# Surface energy and mean nearest-neighbour distance for a set of films with (100) faces that contain arsenic

Below, 10 films with (100) faces that contain arsenic are listed together with their surface energy and mean nearest-neighbour distance. All values were obtained from calculations with MACE-MPA-0 in MACE.

| crystal | crystal structure | film | surface energy (J/m²) | mean nearest-neighbour distance (Å) |
|---|---|---|---|---|
| FeAsSe(100) | P2_1/c | 10.7 Å | 1.049 | 2.31 |
| Al3As2P(100) | I-4m2 | 7.9 Å | 0.682 | 2.40 |
| Mo2AsP(100) | Pmn2_1 | 9.9 Å | 1.792 | 2.44 |
| AlGa4As5(100) | Imm2 | 6.0 Å | 0.598 | 2.45 |
| Cu2As(100) | P4/nmm | 9.6 Å | 0.729 | 2.46 |
| MnWAs(100) | P4/nmm | 7.5 Å | 1.294 | 2.48 |
| KFeNiAs2(100) | I-4m2 | 7.6 Å | 0.691 | 2.52 |
| Al5Sb3As2(100) | I-4m2 | 6.3 Å | 0.515 | 2.54 |
| GaIn2As3(100) | Imm2 | 6.3 Å | 0.488 | 2.54 |
| Ga5Sb4As(100) | Imm2 | 4.3 Å | 0.381 | 2.57 |

With 1.792 J/m², the surface energy of Mo2AsP(100) is the highest in the table. That of Ga5Sb4As(100), 0.381 J/m², is the lowest. Crystals with a larger mean nearest-neighbour distance tend to have a lower surface energy. One departure is seen for MnWAs(100), whose mean nearest-neighbour distance of 2.48 Å is larger than the 2.40 Å of Al3As2P(100), while its surface energy of 1.294 J/m² is higher than the 0.682 J/m² of Al3As2P(100). Likewise, Mo2AsP(100) is found to have a larger mean nearest-neighbour distance than FeAsSe(100), 2.44 Å as opposed to 2.31 Å, while its surface energy is nevertheless higher, with 1.792 J/m² for Mo2AsP(100) and 1.049 J/m² for FeAsSe(100).